A table of crystals that contain zinc with their formation energy, mean nearest-neighbour distance, bulk modulus and Young's modulus

The table covers 8 crystals that contain zinc. Its columns give the formation energy, mean nearest-neighbour distance, bulk modulus and Young's modulus, computed with PBE in the unnamed plane-wave code.

| crystal | structure | formation energy (eV/atom) | mean nearest-neighbour distance (Å) | bulk modulus (GPa) | Young's modulus (GPa) |
|---|---|---|---|---|---|
| ZnGeAs2 | I-42d | −0.16 | 2.479 | 59.3 | 92 |
| ZnSiO3 | R-3 | −2.11 | 1.833 | 179.3 | 157 |
| ZnCdSnO4 | Pmma | −1.39 | 2.057 | 129.7 | 128 |
| SrZnO2 | Pnma | −2.07 | 2.133 | 90.2 | 126 |
| ZnCd3Se3S | Pm | −0.65 | 2.531 | 49.2 | 48 |
| ZnCd3Se4 | P-43m | −0.64 | 2.570 | 47.4 | 46 |
| ZnCd3SeS3 | Pmm2 | −0.68 | 2.478 | 54.2 | 52 |
| CsYZnTe3 | Cmcm | −1.12 | 2.961 | 17.7 | 24 |

ZnGeAs2 has the highest formation energy in the table, at −0.16 eV/atom. ZnSiO3 has the lowest formation energy, at −2.11 eV/atom. On the whole, a crystal with a larger mean nearest-neighbour distance also has a higher formation energy. This is a tendency, not a law.

CsYZnTe3 and ZnGeAs2 break the pattern. With 2.961 Å against 2.479 Å, CsYZnTe3 has the larger mean nearest-neighbour distance. Its formation energy of −1.12 eV/atom is lower than the −0.16 eV/atom of ZnGeAs2. Split the table in two. The 3 crystals that contain oxygen have a mean formation energy of −1.86 eV/atom. The others have a mean of −0.65 eV/atom.